# Results for crystals of space group Pmm2: mean nearest-neighbour distance, density and density of states near the Fermi level

The table lists the mean nearest-neighbour distance, density and density of states near the Fermi level of 9 crystals of space group Pmm2, calculated with LDA in VASP.

```
crystal	mean nearest-neighbour distance (Å)	density (g/cm³)	DOS within 0.2 eV of the Fermi level (states/eV per atom)
In4As3N	2.3823	6.103	0.052
BePbSeS	2.3290	5.867	0.095
Ag3Au3Sn2	2.8951	13.407	0.268
In2Cu3Ag3	2.6869	10.109	0.316
ZrHfSiGe	2.6942	8.749	0.371
Ag3Pd3Sn2	2.8137	11.230	0.379
Ta3VSi4	2.5703	9.933	0.401
Ni3Cu3Sn2	2.5429	9.919	0.485
Ru2AsO	2.2901	9.694	1.149
```

Crystals with a larger mean nearest-neighbour distance tend to have a higher density as well. The trend does not hold for In4As3N and Ru2AsO. Although the mean nearest-neighbour distance of In4As3N is larger (2.3823 Å versus 2.2901 Å), its density, 6.103 g/cm³, is lower than that of Ru2AsO, 9.694 g/cm³. Crystals that contain silver, 3 in number, average 11.582 g/cm³ in density, while the rest average 8.377 g/cm³. Ag3Au3Sn2 has the highest density in the table at 13.407 g/cm³, while BePbSeS has the lowest at 5.867 g/cm³.